### A computational survey of substitution energy, change in volume per atom and distance to the site's neighbours in cobalt-doped crystals

For 9 cobalt-doped crystals, the table lists the substitution energy, change in volume per atom and distance to the site's neighbours as computed with PET-OMat-S. I ran all calculations in UPET.

\begin{tabular}{lrrrrr}
\hline
crystal & crystal structure & defect & substitution energy (eV) & change in volume (\%) & mean distance to neighbours (Å) \\
\hline
Hg2Pt & P4/mmm & Co-doped, cell of 24 atoms & 1.0 & -1.6 & 2.81 \\
Al3CuPt & P-3m1 & Co-doped, cell of 30 atoms & 1.5 & 0.0 & 2.70 \\
NbRu3 & P4/mmm & Co-doped, −1.6\% biaxial strain in the (001) plane, cell of 32 atoms & -0.1 & -0.4 & 2.70 \\
In2Pt & antifluorite & Co-doped, cell of 24 atoms & 1.8 & -1.2 & 2.70 \\
MnPd & CsCl type & Co-doped, cell of 32 atoms & 0.8 & -0.9 & 2.69 \\
FeNi4 & I4/m & Co-doped, cell of 30 atoms & 0.1 & 0.1 & 2.49 \\
Ti2AlPt2P & R3m & Co-doped, cell of 24 atoms & 0.4 & -2.3 & 2.45 \\
KMn2As2 & I4/mmm & Co-doped, cell of 25 atoms & -0.2 & -1.0 & 2.35 \\
HfN & rock salt & Co-doped, cell of 32 atoms & 3.4 & -0.8 & 2.26 \\
\hline
\end{tabular}

I find no clear relation between the substitution energy and the distance to the site's neighbours in this set. The substitution energy ranges from -0.2 eV for Co-doped KMn2As2 to 3.4 eV for Co-doped HfN. Defect energies are given for neutral defects, with atoms exchanged with the pure elements.